The minimum direct gaps in this table belong to 14 crystals that contain barium and result from calculations with PBEsol0 in VASP. Before these calculations, another method, r2SCAN, relaxed the structures. Note the difference in origin: the calculations give the other values, while the formula gives the mean atomic mass.

| crystal | minimum direct gap (eV) | mean atomic mass (u) |
|---|---|---|
| BaZr2PbO6 (Amm2) | 5.38 | 62 |
| Ba2MgWO6 (Fm-3m) | 5.02 | 58 |
| BaTiO3 (R3m) | 4.76 | 47 |
| BaTiO3 (Amm2) | 4.62 | 47 |
| Ba2ZrPbO6 (Fm-3m) | 4.59 | 67 |
| Ba2HfTiO6 (P4/mmm) | 4.59 | 60 |
| Ba2ZrTiO6 (P4/mmm) | 4.52 | 51 |
| BaTiO3 (P4mm) | 4.28 | 47 |
| BaTiO3 (cubic perovskite) | 3.88 | 47 |
| BaTi2PbO6 (P4/mmm) | 3.88 | 54 |
| BaO (P4_2/mnm) | 3.78 | 77 |
| BaTi2PbO6 (Amm2) | 3.76 | 54 |
| BaSn2PbO6 (Amm2) | 3.43 | 68 |
| BaTiAl2O6 (P4/mmm) | 2.45 | 34 |

Of all entries, BaZr2PbO6 shows the largest minimum direct gap (5.38 eV) and BaTiAl2O6 the smallest (2.45 eV). Knowing the minimum direct gap of a crystal here tells you little about its mean atomic mass. The mean minimum direct gap is 4.83 eV for the 3 crystals that contain zirconium and 4.04 eV for the rest.

Keep in mind that the calculations say nothing about whether each crystal can actually be made, and some exist only on paper.